**Calculated density, formation energy and volume per atom, crystals that contain phosphorus**

The following table holds density, formation energy and volume per atom of 7 crystals that contain phosphorus, as computed with PET-MAD-S 1.6 in UPET 0.3.1. Mean atomic mass needs no calculation. The formula fixes it.

\begin{tabular}{lrrrr}
\hline
crystal & density (g/cm³) & mean atomic mass (u) & formation energy (eV/atom) & volume per atom (Å³) \\
\hline
InSb2P3 (P-6m2) & 4.78 & 75.21 & 0.2457 & 26.142 \\
Ga2In4As4PN (C222) & 5.53 & 78.62 & -0.2869 & 23.601 \\
ZnP2 (Pna2\_1) & 3.58 & 42.44 & -0.3355 & 19.692 \\
In4As3P (Pc) & 5.35 & 89.38 & -0.3763 & 27.719 \\
AlGa6P7 (R3m) & 3.88 & 47.30 & -0.5529 & 20.260 \\
CaAgP (P-62m) & 4.96 & 59.64 & -0.8801 & 19.954 \\
Ca12AsP3N4 (Pm) & 2.80 & 35.24 & -1.2606 & 20.919 \\
\hline
\end{tabular}

The table shows the mean atomic mass mostly following the volume per atom: larger volume per atom, higher mean atomic mass. Ca12AsP3N4 and CaAgP do not fit the tendency. With the larger volume per atom (20.919 Å³ against 19.954 Å³), Ca12AsP3N4 still has the lower mean atomic mass (35.24 u against 59.64 u). The volume per atom spans from 19.692 Å³ for ZnP2 to 27.719 Å³ for In4As3P.